## Films with (110) faces that contain molybdenum: calculated mean nearest-neighbour distance and surface energy

Covered here: 14 films with (110) faces that contain molybdenum, each with its mean nearest-neighbour distance and surface energy as calculated by PET-OMat-S in UPET.

```
crystal,crystal structure,film,mean nearest-neighbour distance (Å),surface energy (J/m²)
MgFeCuMo(110),P4mm,3.7 Å,2.506,1.432
MoAs(110),I4_1md,7.1 Å,2.479,1.542
NiMoSi(110),half-Heusler,7.8 Å,2.380,1.599
MoN(110),I4/mmm,8.0 Å,2.006,1.651
MoB4(110),Immm,5.1 Å,1.797,1.687
WMoSi2Ge2(110),C2/m,12.2 Å,2.606,1.693
PdPt3Mo2(110),Pmm2,4.5 Å,2.586,1.774
MoSi2(110),I4/mmm,9.1 Å,2.552,1.974
Ni4Mo(110),I4/m,12.2 Å,2.500,2.567
V2RuMo(110),Heusler,8.5 Å,2.540,2.704
Mo(110),bcc,11.1 Å,2.670,2.782
TiMo8(110),I4/mmm,13.3 Å,2.674,2.801
Ru2Mo(110),C2/m,10.5 Å,2.580,2.842
IrMo(110),Pmma,7.1 Å,2.616,2.927
```

Sorting by mean nearest-neighbour distance shows a tendency: the larger the mean nearest-neighbour distance, the higher the surface energy, with some departures. For MgFeCuMo(110) (mean nearest-neighbour distance 2.506 Å, surface energy 1.432 J/m²) and MoB4(110) (mean nearest-neighbour distance 1.797 Å, surface energy 1.687 J/m²), the tendency fails: the larger mean nearest-neighbour distance belongs to MgFeCuMo(110), yet its surface energy is lower. The comparison of WMoSi2Ge2(110) with V2RuMo(110) runs against the tendency too: mean nearest-neighbour distance is 2.606 Å for WMoSi2Ge2(110) and 2.540 Å for V2RuMo(110), so WMoSi2Ge2(110) has the larger mean nearest-neighbour distance, but surface energy is 1.693 J/m² for WMoSi2Ge2(110) and 2.704 J/m² for V2RuMo(110), which makes it lower for WMoSi2Ge2(110). Close in mean nearest-neighbour distance, at 2.606 Å and 2.616 Å, the crystals WMoSi2Ge2(110) and IrMo(110) still differ markedly in surface energy, with 1.693 J/m² and 2.927 J/m².